**Table of Poisson's ratio, elastic constant C11 and density of states near the Fermi level for crystals that contain nitrogen**

For 11 crystals that contain nitrogen, the Poisson's ratio, elastic constant C11 and density of states near the Fermi level were calculated with LDA in SIESTA. The results follow. The column of mean atomic mass derives from composition alone.

```
crystal,Poisson's ratio,mean atomic mass (u),C11 (GPa),DOS within 0.2 eV of the Fermi level (states/eV per atom)
VWN2 (P-3m1),0.2397,65.70,653,0.469
TaVN2 (P-3m1),0.2394,64.98,569,0.402
TiMoN2 (P-3m1),0.2273,42.96,590,0.273
TaN (WC type),0.2182,97.48,712,0.038
HfTi3N4 (Pm-3m),0.2317,47.26,688,0.409
ZrMoN2 (P-6m2),0.3078,53.80,499,0.559
ZrMoCN (R3m),0.2616,53.30,547,0.356
ZrHf3N4 (Pm-3m),0.2519,85.34,683,0.298
TiVN2 (P-3m1),0.2432,31.71,536,0.760
GaInAsN (P3m1),0.3149,68.37,157,0.104
ZrTiN2 (P4/mmm),0.2409,41.78,521,0.392
```

GaInAsN shows the highest Poisson's ratio of the set, 0.3149, and TaN the lowest, 0.2182. The elastic constant C11 and the Poisson's ratio broadly move in opposite directions across the table. The trend does not hold for ZrHf3N4 against TaVN2. Although ZrHf3N4 has a higher elastic constant C11, 683 GPa compared with 569 GPa, its Poisson's ratio of 0.2519 is higher than the 0.2394 of TaVN2.